### Values of band gaps obtained for crystals that contain germanium

The following table contains the band gaps of 7 crystals that contain germanium. These values were obtained by calculation with HSEsol, run in VASP 6.6.1. The structures used here had previously been relaxed with PBE+D3(BJ). Unlike the other columns, the mean atomic mass was taken from the formula rather than calculated. These calculations did not show whether all of the crystals could actually be made, and some of them existed only on paper.

| crystal | band gap (eV) | mean atomic mass (u) |
|---|---|---|
| Cr2SiGeTe6 (R3) | 0.49 | 97.0 |
| GeSn2Se6 (P-31m) | 0.72 | 87.1 |
| Ge2SnSe3S3 (P31m) | 0.83 | 66.3 |
| SiGeS4 (P-4m2) | 2.38 | 38.2 |
| ZrGePb2O6 (Amm2) | 3.17 | 67.4 |
| ZrGePb2O6 (I4mm) | 3.57 | 67.4 |
| GeF4 (I4/mmm) | 5.90 | 29.7 |

The table showed a tendency for the band gap to be smaller in crystals where the mean atomic mass was higher. This tendency did not hold for ZrGePb2O6 (I4mm) and SiGeS4. Although ZrGePb2O6 (I4mm) had the higher mean atomic mass (67.4 u against 38.2 u), its band gap of 3.57 eV was larger than the 2.38 eV of SiGeS4. No crystal in the table exceeded GeF4 in band gap (5.90 eV), and none fell below Cr2SiGeTe6 (0.49 eV). The band gap of Ge2SnSe3S3 was 0.83 eV and that of ZrGePb2O6 (I4mm) was 3.57 eV, a clear difference, while their mean atomic mass was nearly equal at 66.3 u and 67.4 u.